# Calculated band gaps of crystals of space group P6_3mc that contain nitrogen

For 7 crystals of space group P6_3mc that contain nitrogen, the band gaps were obtained from AM05 calculations carried out with VASP, and the results are collected in the following table. All calculations start from geometries that had been relaxed with PBEsol. Unlike the other columns, the mean atomic mass is determined by the formula alone and was not calculated.

<table>
<tr><th>crystal</th><th>band gap (eV)</th><th>mean atomic mass (u)</th></tr>
<tr><td>WN</td><td>0.000</td><td>99</td></tr>
<tr><td>MoN</td><td>0.000</td><td>55</td></tr>
<tr><td>Al2InN3</td><td>1.327</td><td>35</td></tr>
<tr><td>CrN</td><td>0.000</td><td>33</td></tr>
<tr><td>ScAl2N3</td><td>3.198</td><td>23</td></tr>
<tr><td>Al2GaN3</td><td>3.240</td><td>28</td></tr>
<tr><td>Al2BN3</td><td>4.257</td><td>18</td></tr>
</table>

A higher mean atomic mass is usually accompanied by a smaller band gap in this table. An exception is Al2InN3 compared with CrN. Its mean atomic mass is higher: 35 u versus 33 u. Its band gap is larger: 1.327 eV versus 0.000 eV. Those 4 crystals in the table that contain aluminium average 3.006 eV in band gap, while the others average 0.000 eV.